## Computed band gaps for crystals that contain oxygen

Below are 14 crystals that contain oxygen. The columns give their band gaps. These values come from DD-r2SCANH calculations in VASP 6.6.1. The structures used here come from a relaxation with HSE06. The column for mean atomic mass needs no calculation. It follows directly from the formula.

```json
[
  {"crystal": "Ca2ScTaO6", "structure": "Fm-3m", "band gap (eV)": 5.529, "mean atomic mass (u)": 40.21},
  {"crystal": "NaNbO3", "structure": "cubic perovskite", "band gap (eV)": 3.347, "mean atomic mass (u)": 32.78},
  {"crystal": "Sr2TiSnO6", "structure": "Fm-3m", "band gap (eV)": 5.528, "mean atomic mass (u)": 43.78},
  {"crystal": "AsNO", "structure": "I2_12_12_1", "band gap (eV)": 5.239, "mean atomic mass (u)": 34.98},
  {"crystal": "Bi2O3", "structure": "P-3m1", "band gap (eV)": 2.162, "mean atomic mass (u)": 93.19},
  {"crystal": "CaSn2PbO6", "structure": "P4/mmm", "band gap (eV)": 4.237, "mean atomic mass (u)": 58.07},
  {"crystal": "Na2CO3", "structure": "P6_3/mmc", "band gap (eV)": 8.034, "mean atomic mass (u)": 17.66},
  {"crystal": "ZrHfSiGeO8", "structure": "I-4m2", "band gap (eV)": 7.776, "mean atomic mass (u)": 41.54},
  {"crystal": "SrSnO3", "structure": "cubic perovskite", "band gap (eV)": 4.295, "mean atomic mass (u)": 50.87},
  {"crystal": "Li2CO3", "structure": "P6_3/mmc", "band gap (eV)": 8.403, "mean atomic mass (u)": 12.31},
  {"crystal": "SiO2", "structure": "I-42d", "band gap (eV)": 10.569, "mean atomic mass (u)": 20.03},
  {"crystal": "YCuO2", "structure": "P6_3/mmc", "band gap (eV)": 4.531, "mean atomic mass (u)": 46.11},
  {"crystal": "Y2O3", "structure": "P-3m1", "band gap (eV)": 6.623, "mean atomic mass (u)": 45.16},
  {"crystal": "Mg2GeO4", "structure": "I-42d", "band gap (eV)": 7.027, "mean atomic mass (u)": 26.46}
]
```

The band gap mostly falls as the mean atomic mass grows. A few crystals may break this pattern. Compare Y2O3 with NaNbO3. The mean atomic mass is higher for Y2O3, at 45.16 u against 32.78 u. The band gap of Y2O3, 6.623 eV, is nevertheless larger than that of NaNbO3, 3.347 eV. Of all crystals here, SiO2 has the largest band gap. Its value is 10.569 eV. The smallest band gap is that of Bi2O3, at 2.162 eV.